### Table of c-axis Drude plasma energy, density of states near the Fermi level and volume per atom for crystals of three elements

The table lists the c-axis Drude plasma energy, density of states near the Fermi level and volume per atom of 14 crystals of three elements. All values were calculated with PBEsol in the unnamed code.

| crystal | c-axis Drude plasma energy (eV) | DOS within 0.2 eV of the Fermi level (states/eV per atom) | volume per atom (Å³) |
|---|---|---|---|
| In2AuSn (P-6m2) | 8.395 | 0.401 | 23.715 |
| LiAlGe (I4_1md) | 3.368 | 0.339 | 20.340 |
| ZrTaSi (P4/nmm) | 2.779 | 0.446 | 17.752 |
| Ta2IrW (P4/mmm) | 5.039 | 0.628 | 16.221 |
| InCuPd2 (P-6m2) | 5.820 | 0.414 | 15.567 |
| Zn2CdCu (P4/mmm) | 7.849 | 0.197 | 14.684 |
| TaAlIr2 (P4/mmm) | 6.956 | 0.418 | 14.484 |
| Cu2AgRu (P4/mmm) | 6.851 | 0.612 | 13.244 |
| Al3Ni2Rh (P-3m1) | 6.371 | 0.554 | 12.304 |
| Hf2CN (P4/mmm) | 6.756 | 0.219 | 11.816 |
| NbSiC (P4/nmm) | 10.185 | 0.456 | 11.732 |
| ScNbC2 (R-3m) | 3.259 | 0.161 | 11.472 |
| Zr2NbN3 (P-3m1) | 7.696 | 0.360 | 11.330 |
| AlWN2 (P3m1) | 3.912 | 0.661 | 11.011 |

In this set, the volume per atom does not follow the density of states near the Fermi level in any clear way. Split the table into the 3 crystals that contain carbon and the rest. The mean density of states near the Fermi level is 0.279 states/eV per atom for the first group and 0.457 states/eV per atom for the second.